Calculations with PBE, performed in VASP, provide the densities of states near the Fermi level of the 10 crystals of four elements shown below. For the relaxation of the structures, which was done first, PBEsol was used. Unlike the other columns, the mean atomic mass is derived from the formula rather than from the calculations.

| crystal | structure | DOS within 0.2 eV of the Fermi level (states/eV per atom) | mean atomic mass (u) |
|---|---|---|---|
| Ta2Nb3CN4 | I4/mmm | 0.420 | 71 |
| MnGaSe2Br | P2/m | 0.207 | 73 |
| NiPt2IrSi4 | Pm | 0.248 | 94 |
| ZnCr4SiC2 | P-6m2 | 0.688 | 41 |
| MnFeCo3Ni3 | R-3m | 1.133 | 58 |
| Sr3Zr3In2N2 | P-4m2 | 0.571 | 79 |
| NbCr2AlS6 | R3 | 0.301 | 42 |
| TaNb2WC4 | Pmm2 | 0.629 | 75 |
| LaPt2GeSn | Pmm2 | 0.584 | 144 |
| TaSnPbC | P3m1 | 0.640 | 130 |

At 1.133 states/eV per atom, MnFeCo3Ni3 has the highest density of states near the Fermi level in the table, and MnGaSe2Br, at 0.207 states/eV per atom, has the lowest. The mean atomic mass and the density of states near the Fermi level of these crystals show no evident connection.